Here we look at 6 crystals of space group I4/mmm. The table shows their maximum zone-centre phonon frequency without LO shift and lattice thermal conductivity at 300 K. We calculated these values with PET-OMat-S, using UPET. The average atomic mass is given for reference. It follows from the formula of each crystal.

```
crystal  max. phonon at Γ, no LO shift (cm⁻¹)  mean atomic mass (u)  lattice thermal conductivity at 300 K (W/(m K))
Li2CN2                                   2042                    11                                            13.65
Sc2InN3                                   559                    41                                            13.11
Li6SeS2                                   467                    21                                             6.21
Ba2SnO4                                   556                    65                                             3.94
Na6SeS2                                   248                    31                                             2.69
K6SeS2                                    195                    42                                             1.85
```

The lattice thermal conductivity at 300 K and the maximum zone-centre phonon frequency without LO shift tend to move together. Where the lattice thermal conductivity at 300 K is higher, the maximum zone-centre phonon frequency without LO shift is usually higher too. A few crystals may not follow this. Here is one exception. The lattice thermal conductivity at 300 K of Li6SeS2 is 6.21 W/(m K), and that of Ba2SnO4 is 3.94 W/(m K). So Li6SeS2 has the higher lattice thermal conductivity at 300 K. But the maximum zone-centre phonon frequency without LO shift of Li6SeS2 is lower: 467 cm⁻¹, compared with 556 cm⁻¹ for Ba2SnO4. The lattice thermal conductivity at 300 K is highest for Li2CN2. Its value is 13.65 W/(m K). The lattice thermal conductivity at 300 K is lowest for K6SeS2. Its value is 1.85 W/(m K). Some crystals contain sulfur. There are 3 of them. On average, their lattice thermal conductivity at 300 K is 3.58 W/(m K). For the others, the average is 10.23 W/(m K).